We calculated the volume per atom, net spin moment per atom, density and density of states near the Fermi level of 8 crystals that contain arsenic with PBEsol, using GPAW 26.7.0, and the results are listed below.

| crystal | structure | volume per atom (Å³) | net moment per atom (μB) | density (g/cm³) | DOS within 0.2 eV of the Fermi level (states/eV per atom) |
|---|---|---|---|---|---|
| Mn2BiAs | P-6m2 | 18.1 | 1.5 | 9.015 | 0.5 |
| MnRuAs | P-62m | 14.3 | 1.3 | 8.953 | 0.5 |
| Fe2As | P4/nmm | 12.4 | 1.1 | 8.322 | 1.0 |
| Fe2AsBr | P-6m2 | 16.6 | 1.0 | 6.670 | 1.0 |
| Mn2AsP | P-6m2 | 13.6 | 1.0 | 6.584 | 0.8 |
| KBaFe4As4 | C2/m | 19.0 | 0.2 | 6.115 | 0.8 |
| CaMnFeAs2 | I-4m2 | 16.8 | 0.5 | 5.952 | 0.6 |
| Ca3VAs2C | P-6m2 | 21.7 | 0.3 | 3.648 | 0.6 |

The net spin moment per atom ranges from 0.2 μB for KBaFe4As4 up to 1.5 μB for Mn2BiAs. Crystals with a larger net spin moment per atom tend to have a higher density as well, though not in every case. An example that breaks the pattern: CaMnFeAs2 (net spin moment per atom 0.5 μB, density 5.952 g/cm³) and KBaFe4As4 (net spin moment per atom 0.2 μB, density 6.115 g/cm³). Although the net spin moment per atom of CaMnFeAs2 is larger, its density is lower. Averaged over the 4 crystals that contain manganese, the net spin moment per atom is 1.1 μB, compared with 0.7 μB for the rest.